The table holds calculated formation energy and volume per atom. It covers 9 crystals that contain indium. The calculations used PBE in VASP 6.6.1.

```
crystal                formation energy (eV/atom)  volume per atom (Å³)
InCuAg4Sn2 (Pm)                              0.04                  20.1
Zr6In16Co6Rh (Fm-3m)                        -0.10                  19.3
InAgSO (P3m1)                               -0.51                  20.3
ScInGe (half-Heusler)                        0.12                  25.2
GaInSbAs (Pm)                               -0.17                  29.9
GaInNi2Cu2 (P-6m2)                          -0.05                  13.7
InSi (CsCl type)                             0.50                  21.3
Rb4InAgH8 (Cmmm)                             0.07                  23.9
Sr2MnInGe2 (Pnma)                           -0.34                  25.3
```

In this table the volume per atom and the formation energy show no clear relation. ScInGe and Sr2MnInGe2 have nearly the same volume per atom: 25.2 Å³ and 25.3 Å³. Their formation energy differs clearly: 0.12 eV/atom and -0.34 eV/atom. The volume per atom ranges from 13.7 Å³ for GaInNi2Cu2 to 29.9 Å³ for GaInSbAs.